## Crystals that contain aluminium and their refractive index, shear modulus and Poisson's ratio

Below you'll find 9 crystals that contain aluminium with their refractive index, shear modulus and Poisson's ratio. These are calculated values. The method was PBEsol, run in VASP.

```
crystal    structure  long-wavelength refractive index  shear modulus (GPa)  Poisson's ratio
YAl2GaN4       P-42m                              2.46                   59           0.3412
Al2Si2O7       Fd-3m                              1.90                   98           0.3367
MgAl2Se4       I-42m                              2.40                   18           0.2990
AlGa3O6           R3                              2.02                  106           0.2957
AlNO4           P2_1                              1.65                   23           0.2944
Al3In2BN6         P1                              2.42                  108           0.2674
ScAl2BiO6         R3                              2.31                   96           0.2601
InAlN2          R-3m                              2.71                  135           0.2406
Al2O3            R-3                              1.78                  132           0.2281
```

InAlN2 has the highest refractive index in the table, at 2.71. AlNO4 has the lowest, at 1.65. Knowing the shear modulus of a crystal here tells you little about its refractive index. The mean refractive index is 1.93 for the 5 crystals that contain oxygen. It is 2.50 for all others.